**Crystals of space group Pmm2: density and mean nearest-neighbour distance**

Given: the density and mean nearest-neighbour distance of 19 crystals of space group Pmm2, as calculated with PET-MAD-S 1.6 in UPET 0.3.1. Unlike the other columns, the mean atomic mass comes from the formula, not from the calculations.

```
crystal     mean atomic mass (u)  density (g/cm³)  mean nearest-neighbour distance (Å)
SnPbTe2                    145.3            7.074                               3.1627
Ba2MgInSi2                  78.3            4.256                               2.9628
La2Au3Sb                   165.1           10.717                               2.9173
InAlSb2                     96.3            6.302                               2.9047
AgAu3                      174.7           16.323                               2.9002
Ag3As                       99.6            9.340                               2.8580
CsLaAl2Ge2                  78.5            4.797                               2.8004
KYPt2P2                     96.7            7.793                               2.5981
ZrWS2                       84.8            8.843                               2.5158
AlGaIn2As4                  78.3            5.089                               2.5151
Al5InP6                     36.3            2.829                               2.3820
Co2Ni2As3P                  61.4            7.665                               2.3377
SiPb2C                     113.6            7.747                               2.2300
HfWN2                       97.6           14.942                               2.2134
TaWMo2N4                    76.6           12.380                               2.1813
Ba2HfTiO6                   59.7            7.174                               2.1389
AlGaIn2N4                   47.8            6.324                               1.9748
Ta2O5                       63.1            8.451                               1.9295
ZrSiGe2O6                   36.1            4.822                               1.8472
```

As a tendency, the mean atomic mass is higher where the mean nearest-neighbour distance is larger. Ba2MgInSi2 breaks this tendency: its mean nearest-neighbour distance is larger than that of SiPb2C (2.9628 Å against 2.2300 Å), yet its mean atomic mass is lower (78.3 u against 113.6 u). Compare CsLaAl2Ge2 with HfWN2 as well. The mean nearest-neighbour distance of CsLaAl2Ge2 is larger (2.8004 Å versus 2.2134 Å), while its mean atomic mass is lower (78.5 u versus 97.6 u), which is another exception. Some of these crystals exist only on paper, and calculations like these do not show which can be made.